Crystals that contain tellurium: Poisson's ratio, elastic constant C44 and maximum zone-centre phonon frequency without LO shift

I ran PBE calculations in VASP for 10 crystals that contain tellurium, and the table gives the resulting Poisson's ratio, elastic constant C44 and maximum zone-centre phonon frequency without LO shift.

| crystal | structure | Poisson's ratio | C44 (GPa) | max. phonon at Γ, no LO shift (cm⁻¹) |
|---|---|---|---|---|
| ZnTe | zinc blende | 0.281 | 29 | 167.71 |
| Zn4Te2SeS | P3m1 | 0.295 | 20 | 290.72 |
| HgTe | zinc blende | 0.329 | 19 | 96.83 |
| Cd3SnTe4 | P4/mmm | 0.297 | 19 | 115.98 |
| BeCd2TeSe2 | P3m1 | 0.322 | 16 | 496.22 |
| Ba4TeSe3 | Pm-3m | 0.254 | 14 | 125.66 |
| Pb5Te4S | I4/mmm | 0.252 | 13 | 175.16 |
| Mg2HgTe2S | P3m1 | 0.338 | 12 | 331.71 |
| Hg4Te3Se | P3m1 | 0.343 | 11 | 147.60 |
| Y2MgTe4 | P-6m2 | 0.431 | 7 | 237.77 |

At the upper end of the maximum zone-centre phonon frequency without LO shift values is BeCd2TeSe2 with 496.22 cm⁻¹. At the lower end is HgTe with 96.83 cm⁻¹. The maximum zone-centre phonon frequency without LO shift and the elastic constant C44 vary largely independently of each other in these data.

Whether each of these crystals can be synthesised is not something these calculations reveal, and some of them exist only on paper.